## Calculated band gap and mean nearest-neighbour distance of crystals that contain strontium

The table lists the band gap and mean nearest-neighbour distance of 8 crystals that contain strontium. All values were calculated with vdW-DF-C09 in SIESTA 5.4.2.

```
crystal,structure,band gap (eV),mean nearest-neighbour distance (Å)
Sr2HfPbO6,P4/mmm,0.51,2.2387
SrInSn,P6_3/mmc,0.00,3.0685
SrHfPt2,Amm2,0.00,2.7823
SrZn2P2,P-3m1,0.86,2.5732
SrB6,Pm-3m,0.00,1.8986
BaSrSeO,P4/mmm,1.77,2.9271
Sr3Li4PbN4,I-42m,0.66,2.1755
SrTiO3,cubic perovskite,1.84,2.1122
```

The mean band gap is 1.37 eV for the 3 crystals that contain oxygen. It is 0.30 eV for the remaining ones. Knowing the mean nearest-neighbour distance of a crystal in this table says little about its band gap.